## Volume per atom, elastic constant C33 and elastic constant C12 of crystals that contain gallium

What follows is a table of 8 crystals that contain gallium with their volume per atom, elastic constant C33 and elastic constant C12. None of the values is measured. All were calculated at the PET-OMat-S level using UPET.

| crystal | structure | volume per atom (Å³) | C33 (GPa) | C12 (GPa) |
|---|---|---|---|---|
| LaGa2N3 | P-3m1 | 12.45 | 306.21 | 106.82 |
| GaAuO2 | R-3m | 12.53 | 402.85 | 91.39 |
| GaB5P6 | P31m | 13.03 | 358.22 | 61.16 |
| GaIn2N3 | P3m1 | 14.65 | 268.31 | 83.62 |
| Mn2GaAg4Sn | R-3m | 17.62 | 148.26 | 73.75 |
| Sc4Ga2PtIr | R-3m | 18.20 | 183.87 | 84.98 |
| Ga2AsP | P-4m2 | 22.29 | 106.58 | 21.04 |
| Ga3In4AsP6 | R3m | 24.47 | 130.38 | 37.53 |

Of all the crystals listed, Ga3In4AsP6 has the largest volume per atom (24.47 Å³) and LaGa2N3 the smallest (12.45 Å³). On the whole, crystals with a higher elastic constant C33 have a smaller volume per atom, though there are exceptions. GaAuO2 does not fit this tendency: its elastic constant C33 is higher than that of LaGa2N3 (402.85 GPa against 306.21 GPa), yet its volume per atom is larger (12.53 Å³ against 12.45 Å³). The mean volume per atom is 19.93 Å³ for the 3 crystals that contain phosphorus and 15.09 Å³ for all the others.